Point defects in crystals that contain scandium: defect formation energy and maximum gap near the Fermi level

Below, 8 point defects in crystals that contain scandium are listed together with their defect formation energy and maximum gap near the Fermi level. All values were obtained from calculations with PBE in Quantum ESPRESSO.

| crystal | crystal structure | defect | defect formation energy (eV) | max. gap near the Fermi level (eV) |
|---|---|---|---|---|
| ScGaN2 | Cm | O interstitial, +1% biaxial strain in the (11-20) plane, cell of 33 atoms | -0.356 | 1.88 |
| YScTa2O8 | P2 | O vacancy (next to 1 Sc, 1 Ta and 1 Y), cell of 23 atoms | 6.725 | 2.90 |
| ScAlN2 | P3m1 | Cu interstitial, cell of 37 atoms | 4.057 | 1.98 |
| Y2Sc2InN5 | C2/m | N vacancy (next to 1 In, 3 Sc and 2 Y), cell of 29 atoms | 2.786 | 0.31 |
| LuScSi2O7 | C2 | F interstitial, cell of 34 atoms | -0.116 | 4.68 |
| LaSc3N4 | Cmmm | N vacancy (next to 2 La and 4 Sc), cell of 31 atoms | 2.106 | 0.29 |
| ScAlInN3 | P3m1 | H interstitial, cell of 25 atoms | 1.918 | 1.67 |
| LaScNb2O8 | I-4 | O vacancy (site 2 of 2), cell of 23 atoms | 5.378 | 2.26 |

The maximum gap near the Fermi level shows no clear dependence on the defect formation energy among these crystals. The largest maximum gap near the Fermi level in the table is found for the F interstitial in LuScSi2O7 (4.68 eV), the smallest for the N vacancy in LaSc3N4 (0.29 eV). Neutral defects are assumed throughout, and their energies are referred to the pure elements, with which atoms are exchanged.